## The lattice parameter a, band gap, effective hole mass and effective electron mass of crystals of space group P2 that contain selenium from calculation

For 8 crystals of space group P2 that contain selenium I computed the lattice parameter a, band gap, effective hole mass and effective electron mass with PBEsol. The calculations were carried out in VASP, and the table summarizes the results.

| crystal | a (Å) | band gap (eV) | hole mass (mₑ) | electron mass (mₑ) |
|---|---|---|---|---|
| Zn2TeSe | 7.12 | 0.4 | 0.114 | 0.06 |
| Zn6TeSe3S2 | 6.89 | 0.5 | 0.355 | 0.08 |
| ZnCd5SeS5 | 5.79 | 1.0 | 0.294 | 0.11 |
| SiGeSnSe6 | 6.83 | 0.3 | 0.250 | 0.08 |
| MgZn2CdSe2S2 | 5.65 | 1.5 | 0.350 | 0.14 |
| Zn2Cd2TeSe2S | 5.87 | 0.6 | 0.173 | 0.08 |
| Si2GeSnSe8 | 6.17 | 1.2 | 1.496 | 0.43 |
| La4Cu2AgAuSe8 | 7.58 | 1.0 | 0.845 | 0.39 |

On the whole, the effective hole mass rises with the effective electron mass: where the effective electron mass is larger, the effective hole mass is mostly larger too. The trend breaks down for ZnCd5SeS5 relative to Zn6TeSe3S2. Its effective electron mass is larger, at 0.11 mₑ against 0.08 mₑ, but its effective hole mass is smaller, at 0.294 mₑ against 0.355 mₑ. The calculated effective electron mass is smallest for Zn2TeSe, with 0.06 mₑ, and largest for Si2GeSnSe8, with 0.43 mₑ. Of the crystals in the table, 5 contain zinc. Their effective electron mass averages 0.09 mₑ, against 0.30 mₑ for all others. As is common for PBEsol, the calculated band gaps are expected to be smaller than measured ones.